## Volume per atom and formation energy in a set of crystals of space group Fm-3m

We list 10 crystals of space group Fm-3m in the table below. Each row shows the volume per atom and formation energy of one crystal. These values were computed with MACE-MPA-0+D3(BJ) in MACE.

| crystal | volume per atom (Å³) | formation energy (eV/atom) |
|---|---|---|
| K3BiCl6 | 34.92 | -1.747 |
| Na2NbBiO6 | 13.63 | -1.904 |
| Cs2LiLaCl6 | 30.32 | -2.390 |
| K2NbBiO6 | 14.11 | -2.001 |
| K2TaNbO6 | 13.00 | -2.773 |
| Sr2NbInO6 | 13.96 | -2.765 |
| Sr2NbGaO6 | 12.53 | -2.889 |
| Cs3BiBr6 | 47.19 | -1.643 |
| Cs3ScBr6 | 43.01 | -2.048 |
| Cs3InBr6 | 43.65 | -1.692 |

Cs3BiBr6 has the highest formation energy in the table, at -1.643 eV/atom. Sr2NbGaO6 has the lowest, at -2.889 eV/atom. In most cases, the crystal with the higher formation energy also has the larger volume per atom. Compare Na2NbBiO6 with Cs2LiLaCl6. The formation energy is higher for Na2NbBiO6 (-1.904 eV/atom against -2.390 eV/atom). The volume per atom is smaller for Na2NbBiO6 (13.63 Å³ against 30.32 Å³). This runs against the tendency. 4 crystals in the table contain bismuth. Their mean formation energy is -1.824 eV/atom. The mean for the other crystals is -2.426 eV/atom.